For 10 crystals of space group R-3 that contain gold, mean nearest-neighbour distance, density and band gap were calculated with PBEsol in VASP and are given in the table. The mean atomic mass came from the formula, not from the calculations.

```
crystal	mean nearest-neighbour distance (Å)	density (g/cm³)	mean atomic mass (u)	band gap (eV)
Ba3Au2	3.30	7.327	161.19	0.00
Na6InAuS4	2.61	3.248	48.16	0.93
InCu6AuS4	2.41	7.067	68.44	0.00
KAuC2N2	1.58	3.654	48.02	2.41
LiAuF6	1.93	5.330	39.74	2.03
CsAuC2N2	1.63	3.718	63.65	3.40
Li6InAuS4	2.38	3.701	40.14	1.30
Ni5AuSn6	2.54	9.446	100.22	0.00
K6InAuS4	2.79	2.822	56.22	0.77
InAg6AuS4	2.55	7.729	90.60	0.53
```

Although Na6InAuS4 and KAuC2N2 were close in mean atomic mass (48.16 u, 48.02 u), their band gap was not: 0.93 eV for Na6InAuS4, 2.41 eV for KAuC2N2. On the whole, a higher mean atomic mass went with a smaller band gap in this table. CsAuC2N2 and Li6InAuS4 did not fit the tendency. CsAuC2N2 had the higher mean atomic mass, 63.65 u against 40.14 u, and still the larger band gap, 3.40 eV against 1.30 eV.